For 15 crystals of space group P6/mmm, we calculated maximum atomic spin moment and mean nearest-neighbour distance with PBEsol in Quantum ESPRESSO. The results are in the table.

| crystal | max. spin moment of an atom (μB) | mean nearest-neighbour distance (Å) |
|---|---|---|
| ScCo5 | 1.6 | 2.418 |
| YNi5 | 0.4 | 2.458 |
| FeSn | 1.9 | 2.624 |
| NbFe6Ge6 | 1.4 | 2.475 |
| CdCo | 1.5 | 2.578 |
| LaCo5 | 1.5 | 2.499 |
| YCo5 | 1.6 | 2.461 |
| MgGa6Co6 | 0.6 | 2.463 |
| Ni | 0.7 | 2.305 |
| CaCd9Co2 | 1.3 | 2.773 |
| CaCo2Pb9 | 0.7 | 2.940 |
| MgGa6Fe6 | 1.9 | 2.499 |
| YFe5 | 2.0 | 2.476 |
| CoSb | 0.4 | 2.559 |
| CaLi9Co2 | 1.4 | 2.629 |

For the 4 crystals that contain iron, the maximum atomic spin moment averages 1.8 μB. The remaining crystals average 1.1 μB. Sorted by maximum atomic spin moment, the crystals show no clear pattern in mean nearest-neighbour distance.